Computed electronic permittivity and formation energy for crystals of space group Cm

Using the unnamed code with PBEsol, the electronic permittivity and formation energy were computed for 8 crystals of space group Cm. The table below summarises the results.

| crystal | electronic relative permittivity | formation energy (eV/atom) |
|---|---|---|
| AlGa3AsP3 | 10.6 | -0.4199 |
| Sc3AlGaN5 | 9.2 | -1.4729 |
| ScInN2 | 6.8 | -0.8688 |
| Mg2ZrTi3O10 | 4.8 | -3.1127 |
| ScInO3 | 4.8 | -2.5449 |
| ScGaO3 | 4.6 | -2.6906 |
| ScAlO3 | 4.1 | -3.2245 |
| Ga2SiGeO7 | 3.7 | -2.0718 |

The electronic permittivity and the formation energy generally rose together: a higher electronic permittivity mostly went with a higher formation energy. One exception was Mg2ZrTi3O10, whose electronic permittivity of 4.8 was higher than the 3.7 of Ga2SiGeO7, while its formation energy, -3.1127 eV/atom, was lower than that of Ga2SiGeO7, -2.0718 eV/atom. The electronic permittivity ranged from 3.7 for Ga2SiGeO7 to 10.6 for AlGa3AsP3. For the 5 crystals in the table that contain oxygen, the electronic permittivity averaged 4.4. The remaining crystals averaged 8.9. Along the series ScAlO3 4.1, ScGaO3 4.6, ScInO3 4.8, where one element was exchanged for its heavier neighbour in the group, the electronic permittivity rose throughout.